This table holds calculated change in volume per atom, maximum gap near the Fermi level and maximum atomic spin moment for 8 point defects in crystals that contain selenium. The calculations used PBEsol as implemented in GPAW.

```
crystal	crystal structure	defect	change in volume (%)	max. gap near the Fermi level (eV)	max. spin moment of an atom (μB)
Zn2SeS	P-4m2	25% Mn	1.8	0.927	4.1
LiGaSe2	P-4m2	Co-doped, cell of 32 atoms	-0.9	0.373	1.7
Rb2TeSe4	C2/m	16.7% Nb	3.5	0.253	0.7
NbCu3Se4	P-43m	Mo-doped, cell of 32 atoms	-0.5	0.966	0.5
SrLi4Se2I2	P4/mmm	S-doped, cell of 36 atoms	-1.8	2.459	0.2
Sr3CaSe4	Pm-3m	Ag-doped, cell of 32 atoms	-1.9	1.848	0.2
NaInSe2	R-3m	As-doped, cell of 28 atoms	0.3	0.802	0.1
Ga2HgSe4	I-4	Sn-doped, cell of 35 atoms	1.2	0.701	0.1
```

Of all entries, Rb2TeSe4 with 16.7% Nb shows the largest change in volume per atom (3.5 %) and Ag-doped Sr3CaSe4 the smallest change in volume per atom (-1.9 %). In most cases, the change in volume per atom is smaller where the maximum gap near the Fermi level is larger. Zn2SeS with 25% Mn has a larger maximum gap near the Fermi level than Co-doped LiGaSe2 (0.927 eV against 0.373 eV). Its change in volume per atom is nevertheless larger: 1.8 % against -0.9 %.